### Crystals that contain gallium, with density and mean nearest-neighbour distance

Given below are density and mean nearest-neighbour distance of 16 crystals that contain gallium, as calculated with PET-OMAD-S using UPET 0.3.1. Mean atomic masses are taken from the formulas, not from the calculations.

| crystal | structure | mean atomic mass (u) | density (g/cm³) | mean nearest-neighbour distance (Å) |
|---|---|---|---|---|
| Al7GaN8 | Cm | 23.2 | 3.6 | 1.895 |
| Al5GaAs6 | Pmm2 | 54.5 | 4.0 | 2.458 |
| Sc2GaBN4 | P3m1 | 28.3 | 4.1 | 1.833 |
| Al3GaIn2As3P3 | Cm | 58.2 | 4.2 | 2.414 |
| Ga7AsP6 | R3m | 53.5 | 4.3 | 2.359 |
| GaAlAs2 | C222 | 61.6 | 4.5 | 2.456 |
| Al2GaInSbAs3 | Pm | 73.1 | 4.7 | 2.520 |
| GaIn3As3P | Pmm2 | 83.7 | 5.3 | 2.516 |
| Ga3InAs4 | P3m1 | 78.0 | 5.4 | 2.477 |
| Ga4Sb3As | P3m1 | 89.9 | 5.5 | 2.571 |
| GaIn4As5 | Cm | 90.4 | 5.5 | 2.565 |
| GaSb | zinc blende | 95.7 | 5.6 | 2.646 |
| Sc4GaInN6 | Pm | 37.4 | 5.6 | 2.197 |
| Ga3InO6 | Cm | 42.0 | 6.0 | 1.882 |
| LuYGaN3 | Imm2 | 62.6 | 8.5 | 2.222 |
| Ta3Nb3Ga2 | Pmm2 | 120.1 | 11.9 | 2.617 |

Of all entries, GaSb has the largest mean nearest-neighbour distance (2.646 Å) and Sc2GaBN4 the smallest (1.833 Å). A tendency is seen: as the mean atomic mass rises, the mean nearest-neighbour distance mostly rises with it. Compare LuYGaN3 (mean atomic mass 62.6 u, mean nearest-neighbour distance 2.222 Å) with Al5GaAs6 (mean atomic mass 54.5 u, mean nearest-neighbour distance 2.458 Å). LuYGaN3 has the higher mean atomic mass, yet the smaller mean nearest-neighbour distance.

It is not shown by calculations of this kind that all these crystals can be made. Some have only been described on paper.